On the volume per atom, elastic constant C12 and elastic constant C44 of crystals that contain niobium

Calculations with PBE in SIESTA gave the volume per atom, elastic constant C12 and elastic constant C44 of 11 crystals that contain niobium, which are collected in the table below. The mean atomic mass did not come from the calculations. It was obtained directly from the formula of each crystal.

```
crystal                volume per atom (Å³)  C12 (GPa)  mean atomic mass (u)  C44 (GPa)
NbN (rock salt)                      10.866     139.30                 53.46      74.62
LiNbO3 (R3c)                         10.976      63.83                 29.57      31.39
NbO2 (P4_2/mnm)                      12.018     236.51                 41.63      87.80
NbIr3 (Cu3Au type)                   15.035     224.68                167.39     248.74
Ba2LuNbO6 (Fm-3m)                    15.101      68.51                 63.85      76.50
NbW3 (Fm-3m)                         16.565     175.63                161.11     102.67
Ba2LaNbO6 (Fm-3m)                    16.759      63.34                 60.25      24.64
NbW (CsCl type)                      17.073     169.02                138.37      64.48
Ta3Nb (Fm-3m)                        18.232     161.16                158.94      62.54
NbCoPb (half-Heusler)                18.684      85.83                119.68      46.42
Li3NbS4 (P-43m)                      27.784       1.97                 30.25       4.02
```

On the whole, where the elastic constant C44 was higher, the elastic constant C12 was higher too. This tendency did not hold for Ba2LuNbO6 and Ta3Nb. Although Ba2LuNbO6 had the higher elastic constant C44 (76.50 GPa against 62.54 GPa), its elastic constant C12 of 68.51 GPa was lower than the 161.16 GPa of Ta3Nb. The highest elastic constant C12 in the table was that of NbO2 (236.51 GPa), and the lowest was that of Li3NbS4 (1.97 GPa).